Here we collect calculated values of the bulk modulus, mean nearest-neighbour distance, density and elastic constant C11 for 13 crystals of four elements. Every value comes from PET-OMat-S calculations run in UPET.

| crystal | bulk modulus (GPa) | mean nearest-neighbour distance (Å) | density (g/cm³) | C11 (GPa) |
|---|---|---|---|---|
| RbK3Na4Se4 (P-43m) | 19.5 | 3.1939 | 2.482 | 35 |
| Sr2ZnOsO6 (P4/mmm) | 115.7 | 2.1094 | 6.700 | 159 |
| CrFeCo2P2 (P-62m) | 185.7 | 2.2273 | 7.200 | 324 |
| Li2MgSiGe2 (R3m) | 44.5 | 2.5554 | 3.055 | 73 |
| Cd3CoNi3Ag (P4mm) | 93.3 | 2.6100 | 9.202 | 120 |
| VGaCu2Se4 (I-4) | 61.7 | 2.4371 | 5.202 | 76 |
| Al2In2SbAs3 (R3m) | 51.1 | 2.5716 | 4.678 | 87 |
| Si4GeSn3C8 (R3m) | 161.8 | 1.9484 | 5.144 | 342 |
| Mn2CoPdSb2 (R3m) | 105.8 | 2.5393 | 7.888 | 155 |
| Hf6SiSnB (P-6) | 127.1 | 2.6684 | 11.872 | 206 |
| Ti3Ta3Si2C4 (P3m1) | 210.5 | 2.2449 | 8.709 | 353 |
| Ta3Al2W3C4 (P-3m1) | 223.1 | 2.2686 | 12.741 | 365 |
| InNi2BiSb2 (R3m) | 70.8 | 2.7031 | 8.556 | 111 |

For the elastic constant C11, the extremes are Ta3Al2W3C4 (365 GPa) and RbK3Na4Se4 (35 GPa), the former being the highest and the latter the lowest. The bulk modulus and the elastic constant C11 tend to rise together: a higher bulk modulus mostly goes with a higher elastic constant C11. Compare CrFeCo2P2 with Si4GeSn3C8. The bulk modulus is 185.7 GPa for CrFeCo2P2 and 161.8 GPa for Si4GeSn3C8, so CrFeCo2P2 has the higher bulk modulus, but its elastic constant C11 is lower: 324 GPa against 342 GPa. The 3 crystals that contain carbon have a mean elastic constant C11 of 353 GPa, the others a mean of 135 GPa.